Maximum atomic spin moments across crystals that contain oxygen

What follows is a table of 14 crystals that contain oxygen. The maximum atomic spin moments in it were calculated at the PW91 level with SIESTA. Before these calculations, the structures had been relaxed with a different method, PBEsol. Unlike the other columns, the mean atomic mass is simply worked out from the formula.

| crystal | max. spin moment of an atom (μB) | mean atomic mass (u) |
|---|---|---|
| RuSnPb2O6 (P4/mmm) | 0.867 | 73 |
| CaFeO3 (cubic perovskite) | 2.800 | 29 |
| MgNiO2 (R-3m) | 1.547 | 29 |
| Na2CoNiO4 (P-3m1) | 0.790 | 28 |
| BaHfFe2O6 (P4/mmm) | 2.309 | 52 |
| Li2MnO2 (P-3m1) | 4.518 | 20 |
| MgCdCoO3 (P3m1) | 2.604 | 41 |
| NbVO4 (P-42_1m) | 1.612 | 35 |
| CuH2SO5 (P-1) | 0.000 | 20 |
| MnO2 (Pnma) | 2.741 | 29 |
| ZnFe4GeO8 (F-43m) | 3.839 | 35 |
| SrCaRu2O6 (Imm2) | 1.284 | 43 |
| Cr2AlGaO6 (R3) | 2.807 | 30 |
| LaCoO3 (cubic perovskite) | 1.312 | 49 |

The largest maximum atomic spin moment in the table belongs to Li2MnO2 (4.518 μB). The smallest belongs to CuH2SO5 (0.000 μB). If you compare the mean atomic mass column with the maximum atomic spin moment column, there is no clear pattern between them in this set. The mean maximum atomic spin moment is 2.983 μB for the 3 crystals that contain iron and 1.826 μB for all the others.

These numbers do not show which of the crystals can be made. Some of them have so far only been described on paper.